### Computed values for crystals of space group R-3m that contain chlorine: minimum direct gap and mean nearest-neighbour distance

The table covers 9 crystals of space group R-3m that contain chlorine. Its columns give the minimum direct gap and mean nearest-neighbour distance, as calculated with r2SCAN in VASP 6.6.1. The mean atomic mass comes from the formula alone, not from the calculations.

```
crystal     minimum direct gap (eV)  mean atomic mass (u)  mean nearest-neighbour distance (Å)
Ba2NCl                        1.262                    81                                2.923
Ba2AsCl                       1.394                    96                                3.282
Ba2PCl                        1.445                    85                                3.234
NaCuCl2                       2.095                    39                                2.618
Li2HCl                        4.689                    13                                2.307
Na5BrCl4                      5.124                    34                                2.812
CsKCl2                        5.539                    61                                3.259
Cs2ClF                        5.632                    80                                3.162
Cs2LiLuCl6                    5.877                    66                                2.770
```

Most crystals with a higher mean atomic mass also show a larger mean nearest-neighbour distance. Ba2NCl and CsKCl2 are an exception. Ba2NCl has the higher mean atomic mass (81 u against 61 u). Yet its mean nearest-neighbour distance is smaller, at 2.923 Å against 3.259 Å. In the series Ba2NCl 2.923 Å, Ba2PCl 3.234 Å, Ba2AsCl 3.282 Å, one element moves down its group. The mean nearest-neighbour distance rises at each step.